This table covers 9 crystals of four elements. Listed are band gap and elastic constant C13, calculated at the PBEsol level with VASP.

| crystal | structure | band gap (eV) | C13 (GPa) |
|---|---|---|---|
| NaLaHf2O6 | P4/mmm | 3.54 | 106.1 |
| LiAg3H4F8 | R-3m | 1.74 | 39.7 |
| NaAg2IBr2 | P3m1 | 1.24 | 28.1 |
| Mg3Zn2CdSe6 | P3m1 | 1.22 | 36.2 |
| Ba2NiPtO6 | P3m1 | 0.75 | 22.5 |
| BaNi2AsP | I4mm | 0.00 | 66.3 |
| Cu2Ag2TeSe | P4mm | 0.00 | 73.1 |
| In2BAsP2 | I-4m2 | 0.00 | 61.6 |
| Zn3HgTe2Se2 | P3m1 | 0.00 | 33.3 |

Band gap does not follow elastic constant C13 in any clear way across this table.